The table lists the elastic constant C13, longitudinal speed of sound and lattice parameter a of 6 crystals of space group P-3m1 that contain selenium. All values were calculated with PBE in CP2K.

```
crystal     C13 (GPa)  longitudinal speed of sound (km/s)  a (Å)
PdPtSe2          94.1                                3.57  3.921
Cd2PbSe3         40.5                                3.55  4.178
Pb3SeS2          37.5                                3.48  4.296
Ge2PbSe3         37.4                                4.02  4.130
Pb3Se2S          37.0                                3.37  4.352
CdPb2Te2Se       32.6                                3.02  4.472
```

Of all entries, the lattice parameter a of CdPb2Te2Se is largest (4.472 Å). That of PdPtSe2 is smallest (3.921 Å). In most cases, a larger lattice parameter a goes with a lower longitudinal speed of sound. Exceptions may occur. One exception is Ge2PbSe3 compared with PdPtSe2: Ge2PbSe3 has the larger lattice parameter a of the two (4.130 Å against 3.921 Å), yet its longitudinal speed of sound is higher (4.02 km/s against 3.57 km/s).